**Films with (110) faces: minimum direct gap and electron affinity**

The table lists the minimum direct gap and electron affinity of 10 films with (110) faces, calculated with PBE in Quantum ESPRESSO 7.5.

```
crystal        crystal structure                   film  minimum direct gap (eV)  electron affinity (eV)
In2SbP(110)                    –  9 Å, P at the surface                      0.5                     4.4
MgSnP2(110)                I-42d                  8.4 Å                      1.3                     4.3
RbNaTiF6(110)              F-43m                  9.0 Å                      4.3                     4.1
AlN(110)               rock salt                  7.2 Å                      0.7                     3.8
GaCuSe2(110)               I-42d                  4.0 Å                      1.8                     3.7
Pb2ClOF(110)                Cmme                  5.3 Å                      3.0                     2.5
ScAlN2(110)               P4/mmm                  8.7 Å                      1.4                     2.2
CsTlICl(110)                P4mm                  3.5 Å                      2.9                     2.1
Rb2BrCl(110)              P4/mmm                  8.7 Å                      3.8                     1.6
CsKF2(110)                P4/mmm                  8.8 Å                      4.4                     0.8
```

The largest electron affinity in the table belongs to In2SbP(110) (4.4 eV). The smallest belongs to CsKF2(110) (0.8 eV). In general, the electron affinity is smaller where the minimum direct gap is larger, although the trend is not strict.

The tendency does not hold for RbNaTiF6(110) compared with ScAlN2(110). Although the minimum direct gap of RbNaTiF6(110) is larger, 4.3 eV as opposed to 1.4 eV, its electron affinity of 4.1 eV is larger than the 2.2 eV of ScAlN2(110). The 3 crystals that contain chlorine have a mean electron affinity of 2.1 eV, compared with 3.3 eV for the rest.